# Results for crystals of space group P6/mmm that contain germanium: lattice parameter a and density

Using GPAW with PBE, I calculated the lattice parameter a and density of 9 crystals of space group P6/mmm that contain germanium, and these are the values.

| crystal | a (Å) | density (g/cm³) |
|---|---|---|
| PtGe2 | 4.6211 | 10.821 |
| LuCo6Ge6 | 5.0792 | 9.151 |
| MgCo6Ge6 | 5.0696 | 7.861 |
| ScCo6Ge6 | 5.0530 | 8.051 |
| HfCo6Ge6 | 5.0579 | 9.322 |
| TaCo6Ge6 | 5.0254 | 9.497 |
| ZrCo6Ge6 | 5.0681 | 8.451 |
| YMn6Ge6 | 5.1766 | 7.496 |
| YCo6Ge6 | 5.1013 | 8.238 |

The largest lattice parameter a I found is that of YMn6Ge6 (5.1766 Å). The smallest lattice parameter a is that of PtGe2 (4.6211 Å). Crystals with a larger lattice parameter a mostly have a lower density. Compared with ScCo6Ge6, LuCo6Ge6 has a larger lattice parameter a (5.0792 Å against 5.0530 Å) and still a density that is higher (9.151 g/cm³ against 8.051 g/cm³). YCo6Ge6 and MgCo6Ge6 are a further exception: YCo6Ge6 has the larger lattice parameter a (5.1013 Å against 5.0696 Å), yet its density is higher than that of MgCo6Ge6 (8.238 g/cm³ against 7.861 g/cm³).